**Change in volume per atom and maximum gap near the Fermi level in point defects in crystals that contain aluminium**

The change in volume per atom and maximum gap near the Fermi level of 8 point defects in crystals that contain aluminium were calculated with PBEsol in Quantum ESPRESSO 7.5 and are tabulated below.

```
crystal      crystal structure                      defect  change in volume (%)  max. gap near the Fermi level (eV)
ScAlN2                   P-3m1  Cd-doped, cell of 48 atoms                  2.08                                0.29
Sc2Al2In3N7                R3m                     14.3% O                  2.94                                0.48
AlInAs2                  P-4m2  Ga-doped, cell of 32 atoms                 −1.32                                0.67
GaAlP2                    P3m1                    16.7% Se                  3.54                                0.71
Al2GaInN4                   Pm                      25% Ge                  2.55                                1.29
Al3InO6                     R3  Cd-doped, cell of 40 atoms                  3.62                                3.16
ScAlO3                      R3  Ti-doped, cell of 40 atoms                 −0.16                                3.78
LaAlO3                    R-3c                    12.5% Sr                 −0.10                                4.01
```

Across the table, maximum gap near the Fermi level does not follow change in volume per atom in any evident way.